The surface energy and mean nearest-neighbour distance of films with (001) faces

Calculations with PET-OMAD-S in UPET provide the surface energy and mean nearest-neighbour distance of 9 films with (001) faces, which are set out in the table below.

| crystal | crystal structure | film | surface energy (J/m²) | mean nearest-neighbour distance (Å) |
|---|---|---|---|---|
| HfPtSi(001) | Pnma | 15.1 Å | 2.4 | 2.54 |
| ZrPtSi(001) | Pnma | 11.3 Å | 2.4 | 2.55 |
| Cr2MoSi6(001) | C222 | 19.3 Å | 1.9 | 2.44 |
| TiSiGe(001) | C2/c | 8.7 Å | 1.8 | 2.52 |
| PdSi(001) | Pnma | 12.2 Å | 1.7 | 2.43 |
| Mg2ZnO3(001) | C2/m | 11.3 Å | 1.4 | 2.04 |
| NbS2(001) | rutile | 9.9 Å | 1.0 | 2.37 |
| PdPtTe4(001) | P2_1/c | 10.0 Å | 0.3 | 2.69 |
| CsCl(001) | rock salt | 6.9 Å | 0.1 | 3.36 |

The mean nearest-neighbour distance offers little guidance as to the surface energy here, since the two show no clear connection across the table. Averaging the surface energy separately gives 2.0 J/m² for the 5 crystals that contain silicon and 0.7 J/m² for the rest of the table.